The table brings together 6 crystals of space group Fm-3m that contain bromine and their maximum zone-centre phonon frequency without LO shift and lattice parameter a, every figure the result of a calculation with PET-OMat-S, run in UPET.

<table>
<tr><th>crystal</th><th>max. phonon at Γ, no LO shift (cm⁻¹)</th><th>a (Å)</th></tr>
<tr><td>Cs2SnBr6</td><td>195.6</td><td>11.277</td></tr>
<tr><td>Tl3SbBr6</td><td>162.0</td><td>11.829</td></tr>
<tr><td>Rb2TeBr6</td><td>185.9</td><td>11.128</td></tr>
<tr><td>Na2CuPbBr6</td><td>177.1</td><td>10.954</td></tr>
<tr><td>Cs2CuPbBr6</td><td>153.1</td><td>11.159</td></tr>
<tr><td>Rb2CuPbBr6</td><td>159.9</td><td>11.076</td></tr>
</table>

Knowing the maximum zone-centre phonon frequency without LO shift of a crystal in this table tells one little about its lattice parameter a. The lattice parameter a spans the range from 10.954 Å for Na2CuPbBr6 to 11.829 Å for Tl3SbBr6.